# Table of volume per atom and product of resistivity and mean free path for crystals of three elements

What follows is a table of volume per atom and product of resistivity and mean free path for 11 crystals of three elements, computed with the unnamed plane-wave code at the r2SCAN level.

```
crystal,volume per atom (Å³),resistivity × mean free path (×10⁻¹⁶ Ω m²)
Al2NiPt (P4/mmm),13.1,8.3
Al3Ni2Pt (P4/mmm),12.6,8.5
Ta2WMo3 (P4/mmm),16.4,8.6
NbPtRh2 (P4/mmm),14.8,10.2
MgCuSn (half-Heusler),19.7,10.8
CuAgSb2 (P-3m1),21.6,11.0
TaWGe (P3m1),17.3,14.6
Y3Zn2Au (P4/mmm),22.7,15.4
Ta3NbSi2 (Fmm2),16.1,19.2
TiTaSi4 (F222),14.2,20.4
WSiGe (P4/nmm),14.2,50.2
```

The volume per atom is largest for Y3Zn2Au, with 22.7 Å³, and smallest for Al3Ni2Pt, with 12.6 Å³. There is no evident connection between the volume per atom and the product of resistivity and mean free path of the crystals listed here. Taken together, the 3 crystals in the table that contain platinum reach a mean volume per atom of 13.5 Å³, while the others average 17.8 Å³.